### Shear modulus and elastic constant C33 for a set of crystals of three elements

Calculations with SevenNet-0 in SevenNet supply the shear modulus and elastic constant C33 of 11 crystals of three elements, and these values make up the table below.

| crystal | structure | shear modulus (GPa) | C33 (GPa) |
|---|---|---|---|
| Na6BiAs | P-6m2 | 6 | 33.49 |
| Al2TeS2 | I4_1md | 15 | 34.09 |
| Ni2SeS | P3m1 | 10 | 139.27 |
| Al4CuRu | P4/mmm | 21 | 150.54 |
| Sc2Zn2O5 | P6_3/mmc | 48 | 226.54 |
| Al2Cd3O6 | R3m | 19 | 254.32 |
| TiMoC | R3m | 82 | 270.94 |
| CoPdPt | P3m1 | 66 | 279.58 |
| Ni2Cu2N | P4/mmm | 53 | 352.94 |
| Fe8W3Mo | P3m1 | 85 | 400.34 |
| PtIrO4 | P-42_1m | 56 | 422.26 |

Among these crystals, Fe8W3Mo has the highest shear modulus and Na6BiAs the lowest. A higher shear modulus is generally accompanied by a higher elastic constant C33 in this table.

One exception is TiMoC. Its shear modulus of 82 GPa exceeds the 53 GPa of Ni2Cu2N, while its elastic constant C33, at 270.94 GPa, is lower than that of Ni2Cu2N, at 352.94 GPa. For the 3 crystals that contain aluminium, the mean shear modulus amounts to 18 GPa, compared with 51 GPa for the remainder of the table.